## Results for crystals that contain zirconium: band gaps

I ran HSE06@PBE calculations in GPAW for 13 crystals that contain zirconium, and the table gives the resulting band gaps. The structures were not relaxed in these runs, as that had already been done with PBE. The mean atomic mass was derived from the formula rather than from the runs.

```
crystal     structure  band gap (eV)  mean atomic mass (u)
ZrSi3O8          Fmm2          6.511                  25.3
ZrHfS4         P4/nbm          1.840                  66.3
Sr2ZrHfO6        Pmna          5.553                  54.1
ZrSi4GeN8          P1          3.690                  27.7
BaSrZrHfO6      F-43m          5.227                  59.1
ZrSi5C6          P31m          2.277                  25.3
Rb2ZrF6         P-3m1          9.446                  41.8
ZrHf3O8          Pmm2          6.382                  62.9
Mg4ZrSiO8        C2/m          4.931                  24.6
ZrP2S6         P4_2/m          2.680                  38.4
RbZr2BiO6      P4/mmm          3.405                  57.3
Na2ZrWCl6       P-3m1          0.801                  53.4
Ca2Zr2SO5      Pmn2_1          4.224                  37.5
```

In terms of band gap, Rb2ZrF6 was at the top with 9.446 eV and Na2ZrWCl6 at the bottom with 0.801 eV. Across these crystals, knowing the band gap told little about the mean atomic mass.